Formation energy and minimum optical phonon frequency, computed for crystals of three elements

We calculated formation energy and minimum optical phonon frequency for 11 crystals of three elements with SevenNet-0, using SevenNet, and put the results in the table below. Just to be clear, the mean atomic mass comes from the formula, not from the calculations.

| crystal | structure | formation energy (eV/atom) | min. optical phonon at Γ (cm⁻¹) | mean atomic mass (u) |
|---|---|---|---|---|
| HfTiSi4 | Amm2 | -0.5851 | 86.6 | 56.4 |
| CsGaCl3 | Fm-3m | -1.5054 | 32.7 | 61.8 |
| TiCo3Cu4 | P3m1 | 0.0731 | 27.5 | 59.9 |
| LiErAg2 | P4/mmm | -0.2268 | 15.7 | 97.5 |
| TaAlSe4 | I4_1md | -0.6147 | -38.2 | 87.3 |
| Nb6C5S | P-31m | -0.4684 | -43.7 | 54.1 |
| YIn3Te4 | I422 | -0.5369 | -46.9 | 118.0 |
| Li2CS3 | C2/m | -0.4673 | -86.1 | 20.3 |
| TaNbS5 | I4mm | -0.6047 | -93.7 | 62.0 |
| Sn6SeS5 | P2/m | -0.4079 | -97.4 | 79.3 |
| GaBiO3 | I4/mcm | -1.4593 | -197.1 | 65.3 |

If you try to line up mean atomic mass against minimum optical phonon frequency here, no pattern really shows up. Of all the crystals listed, HfTiSi4 comes out with the highest minimum optical phonon frequency, 86.6 cm⁻¹, while GaBiO3 has the lowest, -197.1 cm⁻¹.

In this table, a negative phonon frequency is how an imaginary frequency gets written down. If you see one, the structure isn't stable in this form.